## Density and effective electron mass for crystals of space group P-1

Below are density and effective electron mass for 11 crystals of space group P-1. The values were computed with r2SCAN+D3(BJ), using VASP.

```
crystal        density (g/cm³)  electron mass (mₑ)
In2Ge4O11                  4.4               0.327
Ga2Ge4O11                  4.2               0.381
Al2Ge4O11                  3.8               0.436
MoTe4Br                    6.2               0.438
ZrHf3Se8                   6.9               0.499
P3H5O10                    2.7               0.524
As2PH5O10                  3.4               0.558
CuPbH12N2O6                3.9               0.677
PtH12C12N2Cl4              2.5               0.891
PdH12C12N2Cl4              2.1               0.968
SbI3Cl8                    3.5               2.062
```

Crystals with a larger effective electron mass mostly have a lower density. Against the tendency: effective electron mass 0.499 mₑ for ZrHf3Se8 and 0.381 mₑ for Ga2Ge4O11, density 6.9 g/cm³ and 4.2 g/cm³. The density of ZrHf3Se8 is thus higher despite its larger effective electron mass. Mean density: 2.9 g/cm³ for the 5 crystals that contain hydrogen, 4.8 g/cm³ for the rest.